### Calculated electron affinity, minimum direct gap and ionisation energy of films that contain oxygen

Below are the electron affinity, minimum direct gap and ionisation energy of 12 films that contain oxygen. All values were calculated with AM05 in SIESTA 5.4.2. The structures had been relaxed beforehand with r2SCAN.

| crystal | crystal structure | film | electron affinity (eV) | minimum direct gap (eV) | ionisation energy (eV) |
|---|---|---|---|---|---|
| LaLuO3(11-20) | P3m1 | 7.5 Å | 0.68 | 3.5 | 3.903 |
| Y2Si2O7(010) | P2_1/c | 16.2 Å | 1.81 | 4.4 | 6.204 |
| Ba2YNbO6(110) | Fm-3m | 11.9 Å | 2.07 | 2.9 | 4.933 |
| ZrTiO4(010) | P2_1/m | 3.8 Å | 3.35 | 4.0 | 7.378 |
| SiO2(001) | C2/c | 3.4 Å | 3.52 | 5.0 | 8.416 |
| Ta2O5(010) | Pmmn | 6.5 Å | 3.67 | 2.8 | 5.415 |
| LiNbO3(11-20) | R3c | 7.7 Å | 4.09 | 2.9 | 6.979 |
| SiGeO4(001) | P2_1/c | 9.4 Å | 4.32 | 2.6 | 6.882 |
| Zn3SO2(110) | Cmc2_1 | 10.2 Å | 4.38 | 2.0 | 6.295 |
| TiGeO4(001) | P2_1/c | 4.9 Å | 4.45 | 2.4 | 6.739 |
| GeSnO4(100) | I-4m2 | 5.8 Å | 4.96 | 1.4 | 6.131 |
| WO3(11-20) | P6/mmm | 8.7 Å | 6.15 | 0.7 | 6.735 |

For electron affinity, the extremes were WO3(11-20) at 6.15 eV and LaLuO3(11-20) at 0.68 eV. On the whole, the electron affinity fell as the minimum direct gap rose, though not in every case. SiO2(001) and LaLuO3(11-20) went against this. SiO2(001) had the larger minimum direct gap, 5.0 eV against 3.5 eV, but its electron affinity, 3.52 eV, was larger than the 0.68 eV of LaLuO3(11-20).